## Screening of crystals that contain gallium: band gap, volume per atom and density

For each of 6 crystals that contain gallium, the band gap, volume per atom and density given in the table were obtained from HSE12s calculations carried out with VASP.

\begin{tabular}{lrrr}
\hline
crystal & band gap (eV) & volume per atom (Å³) & density (g/cm³) \\
\hline
Be2GaCuS4 (I-42m) & 3.5 & 16.4 & 3.5 \\
ZnBeGaCuS4 (I-4) & 3.5 & 17.9 & 3.9 \\
Zn2GaCuS4 (I-42m) & 2.9 & 19.5 & 4.2 \\
GaP (rock salt) & 0.0 & 16.6 & 5.0 \\
GaInAs2 (P3m1) & 0.5 & 25.5 & 5.4 \\
Li2GaRh (F-43m) & 0.0 & 13.0 & 5.9 \\
\hline
\end{tabular}

Taking separately the 3 crystals that contain sulfur, one finds a mean band gap of 3.3 eV for them and of 0.2 eV for the rest. Crystals with a larger band gap tend to have a lower density, although the trend is not without exceptions. GaInAs2 and GaP go against this tendency. GaInAs2 has the larger band gap of the two (0.5 eV against 0.0 eV). Yet its density is higher: 5.4 g/cm³ against 5.0 g/cm³.